Results for arsenic vacancies in crystals that contain arsenic: outward shift of the neighbours and maximum shift of a host atom

Runs in MACE with MACE-MPA-0 gave the outward shift of the neighbours and maximum shift of a host atom of the 12 arsenic vacancies in crystals that contain arsenic listed in the table.

| crystal | crystal structure | defect | mean outward shift of neighbours (Å) | max. shift of a host atom (Å) |
|---|---|---|---|---|
| Ga5InAs6 | Pmm2 | As vacancy (site 3 of 4), cell of 23 atoms | -0.395 | 0.98 |
| Ga4InAs5 | R3m | As vacancy (site 2 of 5), cell of 29 atoms | -0.408 | 0.69 |
| Fe2As | P4/nmm | As vacancy, cell of 23 atoms | -0.316 | 0.66 |
| AlInAsP | R3m | As vacancy, cell of 27 atoms | -0.291 | 0.55 |
| Ga2InAs3 | Cm | As vacancy (next to 1 Ga and 3 In), +0.8% biaxial strain in the (10-10) plane, cell of 23 atoms | -0.460 | 0.54 |
| GaInAs2 | R3m | As vacancy (next to 1 Ga and 3 In), cell of 31 atoms | -0.476 | 0.51 |
| Ga5As4P | Cm | As vacancy (site 4 of 4), cell of 29 atoms | -0.442 | 0.51 |
| AlIn2As2P | P3m1 | As vacancy (next to 1 Al and 3 In), cell of 23 atoms | -0.433 | 0.48 |
| Ga6AsP5 | P3m1 | As vacancy, cell of 47 atoms | -0.441 | 0.46 |
| Al5As2P3 | I-4m2 | As vacancy, cell of 49 atoms | -0.377 | 0.41 |
| Al2GaAs2P | P3m1 | As vacancy (next to 4 Al), cell of 23 atoms | -0.338 | 0.37 |
| ThSc3As4 | Pm-3m | As vacancy (next to 4 Sc and 2 Th), cell of 31 atoms | 0.063 | 0.14 |

Comparing the outward shift of the neighbours with the maximum shift of a host atom gave no clear pattern for this set. Mean maximum shift of a host atom: 0.62 Å for the 6 crystals that contain indium, 0.42 Å for the others. The maximum shift of a host atom ranged from 0.14 Å for the As vacancy in ThSc3As4 up to 0.98 Å for the As vacancy in Ga5InAs6.